Data: maximum gap near the Fermi level, change in volume per atom and distance to the site's neighbours of 14 point defects in crystals that contain caesium, each value calculated in VASP 6.6.1 with PBEsol.

```
crystal,crystal structure,defect,max. gap near the Fermi level (eV),change in volume (%),mean distance to neighbours (Å)
Cs3ZnBr5,I4/mcm,"Al-doped, cell of 36 atoms",3.0,1.20,2.526
Cs2YAgCl6,Fm-3m,"Sr-doped, cell of 40 atoms",3.5,1.09,2.804
CsRbH2,P4/mmm,"Ba-doped, cell of 32 atoms",2.1,0.99,2.855
Cs2AgAuCl6,I4/mmm,"Br-doped, cell of 30 atoms",1.3,0.99,2.465
Cs2PbO3,Cmcm,8.33% N,0.4,0.69,2.131
Cs2TiCu2Se4,P4_2/mcm,"Mn-doped, cell of 36 atoms",0.5,0.54,2.478
CsClO3,P2_1/m,12.5% Se,4.6,0.45,1.677
CsHF2,I4/mcm,"O-doped, cell of 32 atoms",5.0,0.38,1.090
Cs2PtC2,P-3m1,"Pd-doped, cell of 30 atoms",1.2,0.07,1.982
CsI3,Pnma,"Se-doped, cell of 32 atoms",1.2,-0.03,2.758
CsRbSiAs2,Ima2,"Se-doped, cell of 30 atoms",0.9,-0.07,2.512
Cs2LiIrC6N6,Fm-3m,"Rb-doped, cell of 32 atoms",5.2,-0.19,3.817
Cs2NaAlCl6,Fm-3m,"Li-doped, cell of 40 atoms",4.1,-1.67,2.699
CsRbPtI6,F-43m,"Ba-doped, cell of 36 atoms",0.3,-2.53,3.808
```

The largest maximum gap near the Fermi level belongs to Rb-doped Cs2LiIrC6N6 (5.2 eV), the smallest maximum gap near the Fermi level to Ba-doped CsRbPtI6 (0.3 eV). The maximum gap near the Fermi level does not follow the change in volume per atom in any evident way in this table. Averaged over the 3 crystals that contain rubidium, the maximum gap near the Fermi level is 1.1 eV. Averaged over the others, it is 2.7 eV.